## Table: bulk modulus and shear modulus for crystals that contain nickel

For 13 crystals that contain nickel, the bulk modulus and shear modulus were computed with PBEsol in VASP 6.6.1. The table shows them.

| crystal | bulk modulus (GPa) | shear modulus (GPa) |
|---|---|---|
| Sc2Ni2SnTe (R3m) | 107 | 66.07 |
| NiPt2Ru (P4/mmm) | 288 | 129.59 |
| Rb2NiO2 (I4/mmm) | 28 | 12.94 |
| NiAs2 (C2/c) | 91 | 50.51 |
| NiRuSi2 (Pmc2_1) | 210 | 116.02 |
| NiPt (P4/mmm) | 250 | 105.18 |
| Al4NiRu3 (Im-3m) | 209 | 112.41 |
| NiPtSiGe (Pmc2_1) | 172 | 79.31 |
| LuZnInNi (F-43m) | 103 | 40.65 |
| MnCoNi6 (P4/mmm) | 214 | 105.79 |
| InNiAu2 (I-4m2) | 155 | 27.84 |
| Ni2Pd3PtSi3 (Amm2) | 212 | 67.69 |
| Ti2NiRh (P4/mmm) | 192 | 49.97 |

As a tendency, a higher bulk modulus goes with a higher shear modulus. Not every pair follows the tendency. NiPt has a higher bulk modulus than NiRuSi2 (250 GPa against 210 GPa), yet its shear modulus of 105.18 GPa is lower than the 116.02 GPa of NiRuSi2. Close in bulk modulus (210 GPa for NiRuSi2, 212 GPa for Ni2Pd3PtSi3), the two differ clearly in shear modulus: 116.02 GPa and 67.69 GPa. Of the crystals, 4 contain platinum. Their mean bulk modulus is 230 GPa, that of the others 145 GPa.